## Calculated band gaps for crystals that contain tin

We calculated band gaps for 9 crystals that contain tin. The method was PBE and the program was Quantum ESPRESSO. The results are collected in the table below. The atomic positions and cell shapes had already been relaxed with PBE+D3(BJ). The present calculations start from those structures. Unlike the other columns, the mean atomic mass was not computed. It is simply read off from the formula.

```
crystal     structure  mean atomic mass (u)  band gap (eV)
HfSnSe3S         P3m1                  94.4           0.24
SnS2            I-42d                  60.9           1.60
CdSnO2           P4mm                  65.8           0.54
TiSnTe4         P-3m1                 112.8           0.00
HfSnSe4          P2/m                 102.2           0.00
SnS2            Fd-3m                  60.9           1.05
PtSnSeS3         P3m1                  81.5           0.56
VSn2Te3Se3       P3m1                 100.9           0.00
PtSnTe4          P2/m                 137.4           0.00
```

The 4 crystals that contain sulfur have a mean band gap of 0.86 eV. For the rest, the mean is 0.11 eV. For most crystals here, the band gap and the mean atomic mass change in opposite directions. A larger band gap usually comes with a lower mean atomic mass. Not every pair fits. Compare PtSnSeS3 (band gap 0.56 eV, mean atomic mass 81.5 u) with CdSnO2 (band gap 0.54 eV, mean atomic mass 65.8 u). The band gap is larger for PtSnSeS3, and yet the mean atomic mass is higher.